**Crystals that contain aluminium and their calculated band gap and effective electron mass**

Calculations with r2SCAN, carried out in VASP 6.6.1, provide the band gap and effective electron mass of the 6 crystals that contain aluminium listed in the table below. The crystal structures used in these calculations had previously been relaxed with PBE. The mean atomic mass listed in the table is not a result of the calculations but follows directly from the chemical formula.

```
crystal           structure  band gap (eV)  mean atomic mass (u)  electron mass (mₑ)
Al4As3N               I-42m          1.089                    43                0.20
ScAlGaBP4                Pm          0.959                    35                0.44
YAlO3      cubic perovskite          3.379                    33                0.48
AlGaO3                  R32          4.479                    29                0.32
Al2O3                  Ia-3          6.018                    20                0.38
AlPO4                P3_221          6.166                    20                0.51
```

Crystals with a higher mean atomic mass tend to have a smaller band gap, although the relation is not strict. Compared with ScAlGaBP4, Al4As3N has the higher mean atomic mass (43 u against 35 u) and nevertheless the larger band gap (1.089 eV against 0.959 eV), contrary to the tendency.